I calculated the gap between filled and empty levels and maximum shift of a host atom of 9 point defects in crystals that contain carbon with GFN1-xTB, running tblite, and set out the values in the table below.

| crystal | crystal structure | defect | gap between filled and empty levels (eV) | max. shift of a host atom (Å) |
|---|---|---|---|---|
| Si4PbC5 | R3m | Si vacancy (site 2 of 4), cell of 29 atoms | 0.000 | 2.28 |
| GeC7 | P-43m | C vacancy (next to 3 C and 1 Ge), cell of 31 atoms | 0.000 | 0.82 |
| Si7SnC8 | Pm | Si vacancy (site 5 of 7), cell of 31 atoms | 0.205 | 0.75 |
| C | diamond | F interstitial, cell of 55 atoms | 0.000 | 0.73 |
| Si5SnC6 | Cm | C interstitial, cell of 25 atoms | 0.289 | 0.55 |
| SiC | Cmc2_1 | Si interstitial, +2% biaxial strain in the (11-20) plane, cell of 33 atoms | 0.000 | 0.48 |
| Si3PbC4 | Pmm2 | C vacancy (next to 2 Si), cell of 31 atoms | 0.000 | 0.31 |
| Si3SnC4 | P-43m | Sn-on-Si antisite, cell of 64 atoms | 2.046 | 0.20 |
| Si4SnC5 | R3m | Cu interstitial, cell of 31 atoms | 0.000 | 0.15 |

I have looked for a pattern linking maximum shift of a host atom and gap between filled and empty levels in these data and found none that is clear. The largest maximum shift of a host atom in the table belongs to the Si vacancy in Si4PbC5 and the smallest to the Cu interstitial in Si4SnC5.